**Calculated band gap and ionisation energy of films that contain scandium**

The table below lists the band gap and ionisation energy of 14 films that contain scandium, all calculated with r2SCAN in VASP 6.6.1. The crystal structures were relaxed beforehand with PBE.

\begin{tabular}{lrrrr}
\hline
crystal & crystal structure & film & band gap (eV) & ionisation energy (eV) \\
\hline
ScN(001) & rock salt & 13.6 Å & 0.3 & 3.713 \\
Sc2InN3(10-10) & P-3m1 & 8.5 Å & 0.4 & 3.759 \\
Sc3AlN4(11-20) & R-3m & 7.8 Å & 0.6 & 3.479 \\
La2YSc2InN6(010) & – & 7 Å, La at the surface & 0.6 & 2.064 \\
ScInN2(11-20) & R-3m & 9.9 Å & 0.6 & 4.397 \\
Sc2GeTe2Se2(100) & Imm2 & 8.6 Å & 0.7 & 4.728 \\
Sc3Al2BN6(11-20) & – & 9 Å, B at the surface & 1.1 & 3.777 \\
Sc3Al2GaN6(11-20) & – & 9 Å, Ga at the surface & 1.2 & 4.025 \\
Sc2CS(11-20) & P3m1 & 5.7 Å & 1.3 & 3.574 \\
ScAlGaN3(010) & Imm2 & 8.8 Å & 2.4 & 4.649 \\
Sc2Al5Ga3N10(11-20) & – & 8 Å, Sc at the surface & 2.7 & 4.476 \\
ScGaO3(100) & C2/m & 12.7 Å & 4.0 & 6.814 \\
ScAlO3(001) & Pnma & 9.9 Å & 4.0 & 6.633 \\
ScNbO4(001) & I4\_1/a & 5.3 Å & 4.1 & 7.431 \\
\hline
\end{tabular}

Among these crystals, ScNbO4(001) has the highest ionisation energy, at 7.431 eV, while La2YSc2InN6(010) has the lowest ionisation energy, at 2.064 eV. Sorting the table by ionisation energy shows that the band gap mostly increases along with it, in the sense that a higher ionisation energy tends to go with a larger band gap. An exception to this trend shows up with ScInN2(11-20) and Sc2CS(11-20). Although ScInN2(11-20) has the higher ionisation energy of the two (4.397 eV against 3.574 eV), its band gap is smaller, at 0.6 eV against 1.3 eV. Of all the crystals, 3 contain oxygen. Their mean ionisation energy is 6.959 eV, against 3.876 eV for the remaining ones.